### Results for point defects in crystals that contain gold: outward shift of the neighbours, maximum shift of a host atom and maximum gap near the Fermi level

The table lists the outward shift of the neighbours, maximum shift of a host atom and maximum gap near the Fermi level of 13 point defects in crystals that contain gold, which we calculate with PBE in VASP.

```
crystal     crystal structure                                                                  defect  mean outward shift of neighbours (Å)  max. shift of a host atom (Å)  max. gap near the Fermi level (eV)
Rb3K3Au2O2              P-4m2                        K-on-Rb antisite (site 1 of 2), cell of 30 atoms                                 -0.08                            0.1                               0.230
ScInAu2O4               P-3m1                     O vacancy (next to 1 Au and 3 Sc), cell of 31 atoms                                 -0.20                            0.9                               0.532
CuAuO                    Cmme                                             O vacancy, cell of 23 atoms                                 -0.36                            0.5                               0.567
CrAuS2                   R-3m                                            Au vacancy, cell of 27 atoms                                 -0.06                            0.1                               0.753
CrAuO2                   R-3m                                             O vacancy, cell of 27 atoms                                 -0.24                            1.0                               0.825
AuAsO4                   C2/c                                            Au vacancy, cell of 35 atoms                                 -0.16                            0.5                               1.057
CsAuBr3                I4/mmm                                            Cs vacancy, cell of 29 atoms                                  0.06                            0.1                               1.171
Rb3AuO2                  R-3c                                             O vacancy, cell of 23 atoms                                 -1.17                            1.2                               1.448
KNa2AuO2                 Pnnm                                             O vacancy, cell of 23 atoms                                 -0.04                            0.4                               1.544
AlAuC2N4                 C2/m                               N vacancy (site 1 of 2), cell of 23 atoms                                  0.06                            0.6                               1.803
LiAuS                    Fddd                                            Au vacancy, cell of 23 atoms                                 -0.03                            0.2                               1.910
KAuCl4                 P2_1/c                              Cl vacancy (site 2 of 4), cell of 23 atoms                                  0.00                            0.3                               2.249
YAuO2                P6_3/mmc  Au vacancy, −1.5% biaxial strain in the (0001) plane, cell of 31 atoms                                  0.14                            0.1                               2.924
```

The K-on-Rb antisite in Rb3K3Au2O2 gives the smallest maximum gap near the Fermi level we find in this table, 0.230 eV, while the Au vacancy in YAuO2 gives the largest maximum gap near the Fermi level, 2.924 eV. The maximum gap near the Fermi level tends to rise with the outward shift of the neighbours: where the outward shift of the neighbours is larger, the maximum gap near the Fermi level is mostly larger too. The tendency does not hold for the K-on-Rb antisite in Rb3K3Au2O2 and the O vacancy in Rb3AuO2. Although the K-on-Rb antisite in Rb3K3Au2O2 has the larger outward shift of the neighbours of the two, -0.08 Å against -1.17 Å, its maximum gap near the Fermi level of 0.230 eV is smaller than the 1.448 eV of the O vacancy in Rb3AuO2.